### Calculated density and net spin moment per atom in crystals of space group Pmmm

Calculated density and net spin moment per atom are given here for 6 crystals of space group Pmmm. The method is PBEsol, and the program is GPAW 26.7.0. The mean atomic mass is not a calculated result. It follows from the formula.

| crystal | density (g/cm³) | mean atomic mass (u) | net moment per atom (μB) |
|---|---|---|---|
| TiCdH3F3 | 3.047 | 27.5 | 0.049 |
| Zr2TiNbO8 | 5.260 | 37.6 | 0.032 |
| CdFeTeO | 7.277 | 78.0 | 0.000 |
| Hf2TiNbO8 | 7.315 | 52.1 | 0.029 |
| MnHgTe2 | 8.401 | 127.7 | 0.000 |
| NbVIr2O8 | 8.520 | 54.7 | 0.055 |

A higher mean atomic mass mostly goes with a higher density. This is a tendency, not a strict rule. One exception is CdFeTeO. Its mean atomic mass of 78.0 u exceeds the 52.1 u of Hf2TiNbO8. Its density, 7.277 g/cm³, is nevertheless lower than the 7.315 g/cm³ of Hf2TiNbO8. Averaged over the 3 crystals that contain titanium, the density is 5.207 g/cm³. Averaged over the others, it is 8.066 g/cm³. The density is highest for NbVIr2O8 (8.520 g/cm³). It is lowest for TiCdH3F3 (3.047 g/cm³).